## Calculated bulk modulus, linear thermal expansion coefficient at 300 K and Grüneisen parameter of crystals that contain aluminium

For 11 crystals that contain aluminium, the bulk modulus, linear thermal expansion coefficient at 300 K and Grüneisen parameter were calculated in VASP with PBEsol, and the table collects the results. The mean atomic mass was derived from the formula rather than computed.

```
crystal   structure  bulk modulus (GPa)  mean atomic mass (u)  linear thermal expansion at 300 K (×10⁻⁶/K)  Grüneisen parameter at 300 K
AlGa3Sb4        R3m                52.5                 90.40                                          6.1                           0.7
AlIn2P3       I-4m2                73.2                 58.26                                          3.9                           0.6
Al3Co        P4/mmm               112.8                 34.97                                         14.2                           1.8
Al3P2N       Cmc2_1               114.4                 26.15                                          3.0                           0.5
ScAlCu2     Heusler               118.2                 49.76                                         13.8                           1.8
NbAl           Cmmm               154.9                 59.94                                          7.7                           1.6
Al4Ni3Rh      Im-3m               181.0                 48.36                                         11.3                           2.0
NbAlNi2     Heusler               199.0                 59.32                                         11.3                           2.2
Zn3AlRh4      Im-3m               204.5                 79.35                                          9.9                           2.0
Al4CoRu3      Im-3m               212.3                 58.76                                          8.1                           1.8
Al3Rh2Ru      P-3m1               217.9                 64.64                                          7.8                           1.8
```

At the top of the range in Grüneisen parameter stood NbAlNi2 with 2.2, and at the bottom Al3P2N with 0.5. Crystals with a larger Grüneisen parameter mostly had a larger linear thermal expansion coefficient at 300 K as well.

One exception was Zn3AlRh4: its Grüneisen parameter was larger than that of Al3Co (2.0 against 1.8), yet its linear thermal expansion coefficient at 300 K was smaller (9.9 ×10⁻⁶/K against 14.2 ×10⁻⁶/K). Averaged over the 3 crystals that contain rhodium, the Grüneisen parameter was 1.9, compared with 1.4 for the others.